Point defects in crystals that contain sulfur: outward shift of the neighbours, defect formation energy and gap between filled and empty levels

The table lists the outward shift of the neighbours, defect formation energy and gap between filled and empty levels of 18 point defects in crystals that contain sulfur. All values were calculated with LDA in GPAW 26.7.0.

```
crystal     crystal structure                                                      defect  mean outward shift of neighbours (Å)  defect formation energy (eV)  gap between filled and empty levels (eV)
Zn2Cd2SeS3               Pmm2         Cd vacancy (next to 2 S and 2 Se), cell of 31 atoms                                 −0.26                         3.158                                       0.0
BeGaAgS3                  P-1                         Be-on-Ag antisite, cell of 36 atoms                                 −0.16                        −0.550                                       0.0
ZnS                    P6_3mc                  Zn vacancy (site 3 of 3), cell of 35 atoms                                 −0.10                         2.276                                       0.0
W2MoS6                      –     Mo-on-W antisite (site 1 of 2), sheet, cell of 27 atoms                                  0.00                        −0.185                                       1.9
ZrS2                        –                   S-on-Zr antisite, sheet, cell of 36 atoms                                 −0.10                         8.479                                       1.2
Ge2TeS                     Cm                  Ge vacancy (site 1 of 2), cell of 35 atoms                                  0.10                         0.765                                       0.0
Al2SeS                  P-6m2                                Se vacancy, cell of 31 atoms                                 −0.24                         2.952                                       0.8
Al2GaInS6                  R3                  Al vacancy (site 2 of 2), cell of 29 atoms                                  0.04                         5.973                                       0.0
ZnGa2Se2S2               Cmm2                                Se vacancy, cell of 27 atoms                                 −0.13                         2.430                                       1.2
Li2S             antifluorite                                 S vacancy, cell of 47 atoms                                  0.00                         4.891                                       1.1
Pt3Se5S                     –  Pt vacancy (next to 2 S and 4 Se), sheet, cell of 26 atoms                                 −0.31                         3.046                                       0.3
AlGa2InS6                  R3                   S vacancy (site 2 of 2), cell of 29 atoms                                 −0.05                         2.458                                       1.0
WS2                         –                    S-on-W antisite, sheet, cell of 36 atoms                                  0.04                         7.482                                       0.5
ZrSiS                  P4/nmm                                Zr vacancy, cell of 23 atoms                                 −0.01                         4.848                                       0.0
Ge4SN4O                    Cm                   N vacancy (site 2 of 2), cell of 29 atoms                                 −0.11                         3.071                                       0.1
MoS2                        –                         Mo vacancy, sheet, cell of 35 atoms                                  0.07                         4.559                                       0.1
SiGeSe2S2                  C2                         Ge-on-Si antisite, cell of 30 atoms                                  0.09                         0.807                                       1.4
HfSeS                       –                         Hf vacancy, sheet, cell of 35 atoms                                  0.10                         7.779                                       0.1
```

Of the crystals in the table, 3 contain zinc. For these, the outward shift of the neighbours averages −0.16 Å. For the rest, it averages −0.04 Å. Sorting these crystals by outward shift of the neighbours gives no clear pattern in the defect formation energy.